## Table of longitudinal speed of sound, minimum direct gap and transverse speed of sound for crystals of three elements

For 10 crystals of three elements, longitudinal speed of sound, minimum direct gap and transverse speed of sound were computed using r2SCAN in the unnamed code, and the results are collected below. No calculation lies behind the mean atomic mass. It is fixed by the composition in the formula.

```
crystal         structure  longitudinal speed of sound (km/s)  mean atomic mass (u)  minimum direct gap (eV)  transverse speed of sound (km/s)
Si4GeC5              P3m1                               11.17                 24.50                      3.4                             7.100
Si4SnC5              P3m1                                9.96                 29.11                      2.7                             6.210
CaGeO3   cubic perovskite                                8.69                 32.14                      2.8                             5.151
BaSiO3   cubic perovskite                                7.73                 42.68                      2.3                             4.601
KTaO3    cubic perovskite                                7.46                 53.61                      3.3                             4.395
TaAgO3   cubic perovskite                                6.34                 67.36                      2.7                             3.362
ScIn3C3          P6_3/mmc                                5.86                 60.78                      0.6                             3.378
Li2ZrF6             P-31m                                5.73                 24.34                      7.6                             3.349
Pb2SeS             P4/mmm                                3.51                131.36                      0.6                             1.989
KLuTe2               R-3m                                3.23                117.32                      2.7                             1.907
```

Of all entries, Si4GeC5 has the highest transverse speed of sound (7.100 km/s) and KLuTe2 the lowest (1.907 km/s). Broadly, where the transverse speed of sound is higher, the longitudinal speed of sound is higher too. Compare ScIn3C3 with TaAgO3. The transverse speed of sound of ScIn3C3 is 3.378 km/s, that of TaAgO3 3.362 km/s, and yet the longitudinal speed of sound of ScIn3C3 (5.86 km/s) is lower than that of TaAgO3 (6.34 km/s). Averaged over the 3 crystals that contain silicon, the transverse speed of sound is 5.970 km/s, against 3.362 km/s for the rest.